# Crystals that contain titanium: calculated density of states near the Fermi level and Fermi velocity

This table collects LDA results for the density of states near the Fermi level and Fermi velocity of 8 crystals that contain titanium. I performed the calculations with SIESTA. For the crystal structures, I relied on a prior relaxation performed with PBE. Note on the mass column: these values follow from the formulas and were not computed.

| crystal | DOS within 0.2 eV of the Fermi level (states/eV per atom) | mean atomic mass (u) | mean Fermi velocity (×10⁵ m/s) |
|---|---|---|---|
| TiTa3 (Cmmm) | 1.675 | 147.68 | 3.335 |
| TiMo (Cmmm) | 1.206 | 71.91 | 4.465 |
| Ti2AlCo (R3m) | 1.029 | 45.41 | 1.873 |
| TiNbRu2 (P4/mmm) | 0.806 | 85.73 | 3.373 |
| Ti2SiGe (C2/m) | 0.558 | 49.11 | 3.223 |
| Ti2NCl (P-6m2) | 0.498 | 36.30 | 2.733 |
| HfTiGe2 (Amm2) | 0.458 | 92.90 | 4.091 |
| TiMoN2 (P-6m2) | 0.353 | 42.96 | 2.041 |

- I observe a tendency for the Fermi velocity to increase along with the mean atomic mass, with some exceptions.
- An exception: TiTa3 has a higher mean atomic mass than TiMo (147.68 u against 71.91 u), yet its Fermi velocity of 3.335 ×10⁵ m/s is lower than the 4.465 ×10⁵ m/s of TiMo.
- The Fermi velocity ranges from 1.873 ×10⁵ m/s for Ti2AlCo to 4.465 ×10⁵ m/s for TiMo.